## Computed values of maximum atomic spin moment, density and volume per atom for crystals of three elements

For 11 crystals of three elements, the table gives the maximum atomic spin moment, density and volume per atom as calculated with PW91 in GPAW. The mean atomic mass requires no calculation of the crystal. It follows from the formula alone.

```
crystal  structure  mean atomic mass (u)  max. spin moment of an atom (μB)  density (g/cm³)  volume per atom (Å³)
NaCrS2        R-3m                  34.8                               2.8              3.2                18.062
Mn2SeS        P3m1                  55.2                               4.3              3.8                24.054
Cr2SeS        P3m1                  53.8                               3.4              4.0                22.594
MnZnBe4      F-43m                  26.1                               2.6              4.5                 9.549
Mg2MnIn    Heusler                  54.6                               3.6              4.6                19.922
TiAl2Co    Heusler                  40.2                               0.6              4.8                13.926
NbMn2Al    Heusler                  57.4                               1.2              7.1                13.481
MnInCu2    Heusler                  74.2                               3.6              8.3                14.921
MnInNi2    Heusler                  71.8                               3.5              8.6                13.851
MnRh2Sn    Heusler                  94.9                               3.7             10.1                15.653
Mn2AlW     Heusler                  80.2                               0.5             10.4                12.830
```

In most cases, where the maximum atomic spin moment is larger, the volume per atom is larger too. MnRh2Sn and Cr2SeS depart from this pattern. The maximum atomic spin moment is larger for MnRh2Sn (3.7 μB) than for Cr2SeS (3.4 μB), yet the volume per atom of MnRh2Sn, at 15.653 Å³, is smaller than the 22.594 Å³ found for Cr2SeS.